### Band gap and effective electron mass of crystals of 5 elements

We ran PBEsol calculations in VASP for 11 crystals of 5 elements. The table shows the resulting band gap and effective electron mass. The column for mean atomic mass comes from the formula alone.

| crystal | structure | mean atomic mass (u) | band gap (eV) | electron mass (mₑ) |
|---|---|---|---|---|
| Y2Bi3SbBr2O8 | I4mm | 75.89 | 0.92 | 0.2 |
| Al2B2Sb2AsP | R3m | 53.12 | 0.57 | 0.3 |
| BaMgWMoO8 | I-4 | 47.45 | 3.10 | 1.6 |
| LaScAlBiO6 | P4_2/m | 51.58 | 2.22 | 0.4 |
| Zn2Ag4Si2S5O3 | P1 | 51.67 | 0.93 | 0.3 |
| BaSr2PbHF7 | Pm | 54.48 | 3.82 | 1.0 |
| Ba2Sc4ZrHfO12 | Pm | 45.81 | 3.34 | 1.4 |
| BaCSIN | P2_1/m | 64.46 | 3.31 | 1.1 |
| BaZrHfPbO6 | Pmm2 | 71.02 | 3.29 | 0.6 |
| KNaAlGaTe4 | I222 | 83.65 | 0.78 | 0.3 |
| CaMgInAgSe4 | I-4 | 75.37 | 1.18 | 0.2 |

In this table, band gap and effective electron mass tend to rise together. An example against the trend: BaSr2PbHF7 has a band gap of 3.82 eV, BaMgWMoO8 one of 3.10 eV. The effective electron mass of BaSr2PbHF7 is 1.0 mₑ, which is smaller than 1.6 mₑ for BaMgWMoO8. Of all entries, BaSr2PbHF7 has the largest band gap, 3.82 eV. Al2B2Sb2AsP has the smallest one, 0.57 eV. The mean band gap is 3.37 eV for the 5 crystals that contain barium. It is 1.10 eV for all other entries.